Band gap and mean nearest-neighbour distance for a set of crystals of space group Cm

The table lists the band gap and mean nearest-neighbour distance of 8 crystals of space group Cm. All values were calculated with LDA in VASP 6.6.1.

| crystal | band gap (eV) | mean nearest-neighbour distance (Å) |
|---|---|---|
| ZnHg3Te2SeS | 0.0 | 2.54 |
| Fe2Co2NiPd | 0.0 | 2.43 |
| Zn5CdTeSe3S2 | 0.6 | 2.38 |
| LaYO3 | 3.2 | 2.26 |
| TaNb5N6 | 0.3 | 2.19 |
| Al2Ga3InN6 | 2.0 | 1.92 |
| Mg2Ti3SnO10 | 2.9 | 1.90 |
| Ge4SN4O | 2.7 | 1.84 |

Band gap and mean nearest-neighbour distance mostly run in opposite directions. A larger band gap usually comes with a smaller mean nearest-neighbour distance. LaYO3 and Al2Ga3InN6 go against this trend. The band gap of LaYO3 is larger (3.2 eV against 2.0 eV). Yet its mean nearest-neighbour distance is larger: 2.26 Å against 1.92 Å. The mean nearest-neighbour distance ranges from 1.84 Å for Ge4SN4O to 2.54 Å for ZnHg3Te2SeS.